# Crystals of space group P4mm: net spin moment per atom, density of states near the Fermi level and formation energy

Calculations with PBEsol in Quantum ESPRESSO 7.5 provided the net spin moment per atom, density of states near the Fermi level and formation energy of 9 crystals of space group P4mm, which are summarized in the table below. Unlike the other columns, the mean atomic mass is taken from the formula and not from the calculations.

```json
[
  {"crystal": "ScTaFeRu", "net moment per atom (μB)": 0.011, "mean atomic mass (u)": 96, "DOS within 0.2 eV of the Fermi level (states/eV per atom)": 0.363, "formation energy (eV/atom)": -0.4063},
  {"crystal": "BaYCuRuO5", "net moment per atom (μB)": 0.045, "mean atomic mass (u)": 52, "DOS within 0.2 eV of the Fermi level (states/eV per atom)": 0.417, "formation energy (eV/atom)": -1.9972},
  {"crystal": "VCdO3", "net moment per atom (μB)": 0.107, "mean atomic mass (u)": 42, "DOS within 0.2 eV of the Fermi level (states/eV per atom)": 0.495, "formation energy (eV/atom)": -1.7559},
  {"crystal": "Co3Pd3Sb2", "net moment per atom (μB)": 0.201, "mean atomic mass (u)": 92, "DOS within 0.2 eV of the Fermi level (states/eV per atom)": 0.735, "formation energy (eV/atom)": -0.1088},
  {"crystal": "CoCuAg2", "net moment per atom (μB)": 0.427, "mean atomic mass (u)": 85, "DOS within 0.2 eV of the Fermi level (states/eV per atom)": 0.852, "formation energy (eV/atom)": 0.2412},
  {"crystal": "AlCoNiCu", "net moment per atom (μB)": 0.441, "mean atomic mass (u)": 52, "DOS within 0.2 eV of the Fermi level (states/eV per atom)": 0.898, "formation energy (eV/atom)": -0.1195},
  {"crystal": "Mg2Fe3Co3C2", "net moment per atom (μB)": 0.511, "mean atomic mass (u)": 42, "DOS within 0.2 eV of the Fermi level (states/eV per atom)": 0.703, "formation energy (eV/atom)": -0.0493},
  {"crystal": "Co2Ni3Pt3", "net moment per atom (μB)": 0.877, "mean atomic mass (u)": 110, "DOS within 0.2 eV of the Fermi level (states/eV per atom)": 1.410, "formation energy (eV/atom)": -0.0137},
  {"crystal": "Co3Au3Ru2", "net moment per atom (μB)": 0.965, "mean atomic mass (u)": 121, "DOS within 0.2 eV of the Fermi level (states/eV per atom)": 1.110, "formation energy (eV/atom)": 0.3260}
]
```

The density of states near the Fermi level ranges from 0.363 states/eV per atom for ScTaFeRu to 1.410 states/eV per atom for Co2Ni3Pt3. The net spin moment per atom and the density of states near the Fermi level tend to rise together: a larger net spin moment per atom usually comes with a higher density of states near the Fermi level. Against this trend, Mg2Fe3Co3C2 has a larger net spin moment per atom than CoCuAg2 (0.511 μB versus 0.427 μB), and still the density of states near the Fermi level of Mg2Fe3Co3C2 is lower: 0.703 states/eV per atom against 0.852 states/eV per atom.